For 9 films that contain nitrogen I ran HSE06 calculations in the unnamed code to get the electron affinity, ionisation energy and band gap. The values are in the table. Before these runs, the structures were relaxed with PBEsol.

<table>
<tr><th>crystal</th><th>crystal structure</th><th>film</th><th>electron affinity (eV)</th><th>ionisation energy (eV)</th><th>band gap (eV)</th></tr>
<tr><td>Y2ScGaN4(11-20)</td><td>R3m</td><td>6.6 Å</td><td>1.75</td><td>3.79</td><td>2.046</td></tr>
<tr><td>YSc2InN4(100)</td><td>I-4m2</td><td>11.6 Å</td><td>2.22</td><td>4.18</td><td>1.959</td></tr>
<tr><td>YSc2N3(110)</td><td>I4/mmm</td><td>9.3 Å</td><td>2.67</td><td>3.67</td><td>0.999</td></tr>
<tr><td>Sc4AlN5(100)</td><td>I4/m</td><td>13.9 Å</td><td>2.68</td><td>4.20</td><td>1.520</td></tr>
<tr><td>Sc2InN3(10-10)</td><td>P-3m1</td><td>14.0 Å</td><td>3.18</td><td>4.01</td><td>0.830</td></tr>
<tr><td>B2PN(11-20)</td><td>P3m1</td><td>8.6 Å</td><td>3.48</td><td>5.10</td><td>1.622</td></tr>
<tr><td>ScInN2(010)</td><td>–</td><td>8 Å, Sc at the surface</td><td>3.92</td><td>4.54</td><td>0.622</td></tr>
<tr><td>GaIn3N4(11-20)</td><td>R3m</td><td>6.9 Å</td><td>4.34</td><td>5.91</td><td>1.571</td></tr>
<tr><td>GaIn3AsN3(11-20)</td><td>P3m1</td><td>7.1 Å</td><td>4.39</td><td>4.60</td><td>0.206</td></tr>
</table>

The ionisation energy of GaIn3N4(11-20), 5.91 eV, is the highest ionisation energy here, while that of YSc2N3(110), 3.67 eV, is the lowest ionisation energy. The electron affinity and the ionisation energy tend to rise together in this table, although a few rows break the pattern. YSc2N3(110) and Y2ScGaN4(11-20) do not fit the trend: electron affinity 2.67 eV against 1.75 eV, yet ionisation energy 3.67 eV against 3.79 eV, so the ionisation energy of YSc2N3(110) is lower. Taking only the 6 crystals that contain scandium, I get a mean ionisation energy of 4.06 eV. The others give 5.20 eV.